## Calculated maximum zone-centre phonon frequency without LO shift and volume per atom for crystals of space group C222

Here are calculated maximum zone-centre phonon frequency without LO shift and volume per atom for 11 crystals of space group C222. The calculations were done with PET-MAD-S 1.6 in UPET.

```
crystal     max. phonon at Γ, no LO shift (cm⁻¹)  volume per atom (Å³)
AuPtSn8                                   137.62                  24.8
Ge2BiSb3S8                                273.12                  23.7
Ti2NbGe6                                  280.09                  15.9
Ti2TaGe6                                  281.07                  15.8
Zr3HfSi8                                  353.28                  16.5
TiNb2Si6                                  382.70                  14.3
TiTa2Si6                                  385.57                  14.1
TiV2Si6                                   421.41                  12.8
Zr2HfGeS8                                 425.61                  23.4
Ti2NbVSi8                                 434.44                  13.7
Ca2YTaF12                                 647.71                  13.0
```

The highest maximum zone-centre phonon frequency without LO shift in the table belongs to Ca2YTaF12 (647.71 cm⁻¹), the lowest to AuPtSn8 (137.62 cm⁻¹). Sorting by maximum zone-centre phonon frequency without LO shift puts the crystals roughly, but not exactly, in order of falling volume per atom. Zr2HfGeS8 does not fit the trend. Compared with Ti2TaGe6, its maximum zone-centre phonon frequency without LO shift is higher (425.61 cm⁻¹ against 281.07 cm⁻¹), while its volume per atom is larger (23.4 Å³ against 15.8 Å³). With almost equal maximum zone-centre phonon frequencies without LO shift, 421.41 cm⁻¹ for TiV2Si6 and 425.61 cm⁻¹ for Zr2HfGeS8, the two still differ clearly in volume per atom: 12.8 Å³ against 23.4 Å³.